Calculated elastic constant C44, elastic constant C33 and density of crystals that contain copper

I calculated the elastic constant C44, elastic constant C33 and density for 13 crystals that contain copper with PET-OMat-S, using UPET 0.3.1, and list the results below.

```
crystal	structure	C44 (GPa)	C33 (GPa)	density (g/cm³)
TiAl5Cu	P4/mmm	47.3	143.7	3.653
CuPd3Sn4	P-3m1	47.4	128.1	8.740
In2CuRh	P4/mmm	45.9	113.7	9.615
TiNbCu3	I4mm	74.0	198.6	7.737
ZnFeCuMo	P4mm	104.3	189.2	8.732
Al2Cu2Pt	R3m	45.8	250.3	8.895
CoNi2Cu	R3m	68.0	339.8	9.037
ThCu2	P6/mmm	21.9	103.4	10.261
Li4CuAgAs2	R3m	22.1	135.7	4.971
Fe6CuPt	P4/mmm	92.9	147.4	10.011
Ca3FeCu2O6	P4/mmm	31.0	165.1	4.508
Li2CoCuO4	I-4m2	82.2	154.7	4.812
Sc2V2CoCu	P4/mmm	60.1	151.0	5.578
```

In this set, knowing the density of a crystal tells little about its elastic constant C33. I find the largest value of density for ThCu2, 10.261 g/cm³, and the smallest for TiAl5Cu, 3.653 g/cm³. Although the density of CuPd3Sn4 (8.740 g/cm³) is close to that of Al2Cu2Pt (8.895 g/cm³), their values of elastic constant C33, 128.1 GPa and 250.3 GPa, are well separated.